### Calculated values of band gap and formation energy across crystals of space group Imma

What follows is a table of band gap and formation energy for 6 crystals of space group Imma, computed with CP2K at the PBEsol level. The column with the mean atomic mass is taken from the formula of each crystal rather than from the calculations.

```
crystal    band gap (eV)  mean atomic mass (u)  formation energy (eV/atom)
NiCu2O4            0.000                  35.7                      -0.702
SrSnO3             1.597                  50.9                      -2.210
MnFe2Co            0.000                  56.4                       0.028
CaTa2SnO7          1.170                  57.5                      -2.791
BaSrO2             2.104                  64.2                      -2.647
LiSbTe2            0.000                  96.0                      -0.433
```

In general, the formation energy runs against the band gap: where the band gap is larger, the formation energy is usually lower. An example that runs the other way is SrSnO3, whose band gap of 1.597 eV is larger than the 1.170 eV of CaTa2SnO7, while its formation energy, -2.210 eV/atom, is higher than the -2.791 eV/atom found for CaTa2SnO7.